Here we summarize PBEsol calculations in VASP of the mean nearest-neighbour distance, maximum zone-centre phonon frequency without LO shift and density for 15 crystals that contain zinc.

| crystal | mean nearest-neighbour distance (Å) | max. phonon at Γ, no LO shift (cm⁻¹) | density (g/cm³) |
|---|---|---|---|
| ZnOsO4 (P2/c) | 1.9032 | 802.1 | 8.2 |
| TiZnCu2 (Heusler) | 2.5593 | 262.2 | 7.7 |
| ZrZn2Ga (P4/mmm) | 2.8022 | 242.2 | 7.5 |
| ZnAgP (half-Heusler) | 2.5568 | 159.1 | 6.6 |
| ZnCd2HgSe4 (P-4m2) | 2.5730 | 204.1 | 6.2 |
| HfZnAl2N4 (Pm) | 1.9200 | 760.3 | 6.2 |
| ZnPbSe2 (P6_3mc) | 2.5605 | 209.7 | 6.2 |
| Zn3CdO4 (P-4m2) | 2.0041 | 521.0 | 6.0 |
| ZnCuO2 (P-4m2) | 1.9567 | 513.0 | 5.8 |
| ZnO (P4_2/mmc) | 2.0043 | 615.5 | 5.7 |
| CsZnAs (P-6m2) | 2.8876 | 232.7 | 5.1 |
| ZnCd2SeS2 (Imm2) | 2.4100 | 306.6 | 5.0 |
| Zn3Cd2SeS4 (R3m) | 2.3853 | 336.3 | 4.8 |
| MgZn (Fd-3m) | 2.8147 | 277.1 | 4.3 |
| Zn2AlCuS4 (I-42m) | 2.2823 | 429.7 | 3.9 |

As a rule, the mean nearest-neighbour distance is smaller where the maximum zone-centre phonon frequency without LO shift is higher, with some exceptions. The trend does not hold for MgZn and ZnAgP. With 277.1 cm⁻¹ against 159.1 cm⁻¹, MgZn has the higher maximum zone-centre phonon frequency without LO shift, and still its mean nearest-neighbour distance, at 2.8147 Å, is larger than that of ZnAgP, at 2.5568 Å. Of all the crystals listed, CsZnAs has the largest mean nearest-neighbour distance (2.8876 Å) and ZnOsO4 the smallest (1.9032 Å).